**Calculated values: mean nearest-neighbour distance, surface energy and work function of films with (11-20) faces**

Calculation setup: r2SCAN, code unnamed. The table gives mean nearest-neighbour distance, surface energy and work function for 6 films with (11-20) faces.

```
crystal           crystal structure    film  mean nearest-neighbour distance (Å)  surface energy (J/m²)  work function (eV)
Hf2Ti2C3N(11-20)               R-3m   4.7 Å                                2.140                  3.652                3.70
ZrTiC2(11-20)                  R-3m   8.0 Å                                2.151                  3.485                3.69
ZnBe6Ni(11-20)                 R-3m   5.5 Å                                2.208                  1.784                5.03
TaGe2(11-20)                 P6_222   4.1 Å                                2.644                  1.427                4.58
PdTe(11-20)               NiAs type  12.5 Å                                2.726                  0.497                4.78
ThCd2(11-20)                 P6/mmm   7.5 Å                                3.084                  1.044                3.96
```

Of all entries, Hf2Ti2C3N(11-20) has the highest surface energy, at 3.652 J/m². PdTe(11-20) has the lowest, at 0.497 J/m². In most cases, the crystal with the larger mean nearest-neighbour distance has the lower surface energy. ThCd2(11-20) and PdTe(11-20) do not fit the tendency. The mean nearest-neighbour distance of ThCd2(11-20) is larger (3.084 Å against 2.726 Å), while its surface energy is higher (1.044 J/m² against 0.497 J/m²).